## Table of effective hole mass, effective electron mass and lattice parameter a for crystals with the zinc-blende structure

We calculated the effective hole mass, effective electron mass and lattice parameter a of 7 crystals with the zinc-blende structure with HSE06, using VASP 6.6.1, and list them in the following table. Unlike the calculated columns, the mean atomic mass comes from the formula.

```
crystal  hole mass (mₑ)  mean atomic mass (u)  electron mass (mₑ)  a (Å)
MgSe               0.53                 51.64               0.204   5.95
SiC                0.46                 20.05               0.284   4.35
ZnS                0.40                 48.72               0.197   5.42
BeSe               0.35                 43.99               0.334   5.14
BeTe               0.28                 68.31               0.343   5.63
CdSe               0.26                 95.69               0.108   6.15
InP                0.18                 72.90               0.084   5.90
```

The effective hole mass is usually smaller where the mean atomic mass is higher. The trend does not hold for MgSe and BeSe, among others: MgSe has the higher mean atomic mass of the two (51.64 u against 43.99 u) but a larger effective hole mass (0.53 mₑ against 0.35 mₑ).